The table lists effective hole mass and formation energy for 8 crystals that contain gallium, calculated with PBEsol in the unnamed plane-wave code. The mean atomic mass is taken from the formula rather than computed.

| crystal | mean atomic mass (u) | hole mass (mₑ) | formation energy (eV/atom) |
|---|---|---|---|
| Lu4ScAl2GaO12 (R3) | 53.03 | 1.8 | −3.15 |
| GaCu2BiSe4 (I-4) | 90.21 | 0.8 | −0.27 |
| YScGaInN4 (R-3m) | 46.80 | 0.5 | −0.91 |
| Al3GaIn2P6 (P31m) | 47.18 | 0.3 | −0.41 |
| Ga2AsP (P3m1) | 61.34 | 0.2 | −0.34 |
| Ga7As5P2 (R3m) | 66.04 | 0.1 | −0.34 |
| GaAlSb2 (P3m1) | 85.06 | 0.1 | −0.11 |
| AlGa2InSb2AsP (Cm) | 78.83 | 0.1 | −0.19 |

Crystals that contain phosphorus (4 in all) average 0.2 mₑ in effective hole mass, against 0.8 mₑ for the remaining ones. Broadly, a crystal with a higher formation energy has a smaller effective hole mass. Compared with Al3GaIn2P6, GaCu2BiSe4 has a higher formation energy (−0.27 eV/atom, −0.41 eV/atom) and still a larger effective hole mass (0.8 mₑ, 0.3 mₑ).